# Comparing crystals of four elements by band gaps

For 7 crystals of four elements, the table gives the band gaps as calculated with r2SCAN+rVV10. The calculations were run in the unnamed code. The mean atomic mass follows from the formula of each crystal, so it is known before any calculation is run. The calculations describe the crystals as given, but they do not establish that all of them can be made. Some have so far existed only on paper.

| crystal | structure | band gap (eV) | mean atomic mass (u) |
|---|---|---|---|
| AlB5PN5 | P3m1 | 0.00 | 15.17 |
| PtSn2Se3S3 | Cm | 1.17 | 85.07 |
| Sc2TeSeS | Cm | 0.48 | 65.71 |
| Sc2Ga5InN8 | P-42m | 2.43 | 41.59 |
| BaSrNi2S6 | P-3m1 | 0.00 | 53.47 |
| Li4VCO6 | C2 | 1.10 | 15.56 |
| SnPb2Te2Se | P-3m1 | 0.46 | 144.55 |

The values in the table do not show any clear tendency linking the mean atomic mass with the band gap.